# Crystals of space group P2/m and their calculated shear modulus, volume per atom and bulk modulus

For 18 crystals of space group P2/m, we calculated the shear modulus, volume per atom and bulk modulus with PBEsol, using the unnamed code, and collect the results in the following table. No calculation is needed for the mean atomic mass, which follows from the formula.

| crystal | shear modulus (GPa) | mean atomic mass (u) | volume per atom (Å³) | bulk modulus (GPa) |
|---|---|---|---|---|
| ZrTaTe2Se2 | 23 | 114 | 25.02 | 30.3 |
| BaSrMg4Sb4 | 26 | 81 | 30.61 | 40.1 |
| SrEuMg4Sb4 | 28 | 82 | 29.01 | 41.6 |
| RbNaBi2F8 | 21 | 57 | 16.73 | 47.8 |
| La2Fe3Ru3Si4 | 81 | 72 | 15.33 | 167.7 |
| Sc4Ga3InN8 | 129 | 38 | 10.87 | 176.1 |
| HfVMo2 | 57 | 105 | 15.88 | 198.2 |
| TiNbMo2 | 57 | 83 | 15.86 | 207.5 |
| LiAl10CuO16 | 108 | 21 | 9.07 | 209.3 |
| Al4Co3Ni2Ru3 | 110 | 59 | 11.90 | 217.3 |
| W3MoSi8 | 198 | 73 | 13.34 | 229.5 |
| TiMo3 | 90 | 84 | 15.26 | 235.4 |
| Zr5HfN6 | 160 | 60 | 11.73 | 271.4 |
| Si3GeO8 | 186 | 24 | 8.23 | 275.6 |
| TiTaNb2C4 | 218 | 58 | 10.73 | 313.3 |
| ReW6Mo | 152 | 173 | 15.51 | 325.6 |
| HfNbMo2N4 | 193 | 65 | 10.43 | 333.6 |
| WMo3N4 | 251 | 66 | 9.82 | 389.6 |

Looking down the table, one sees that the volume per atom mostly runs opposite to the shear modulus: crystals with a higher shear modulus usually have a smaller volume per atom. The trend does not hold for W3MoSi8 and LiAl10CuO16. Although W3MoSi8 has the higher shear modulus of the two (198 GPa against 108 GPa), its volume per atom is larger than that of LiAl10CuO16 (13.34 Å³ against 9.07 Å³).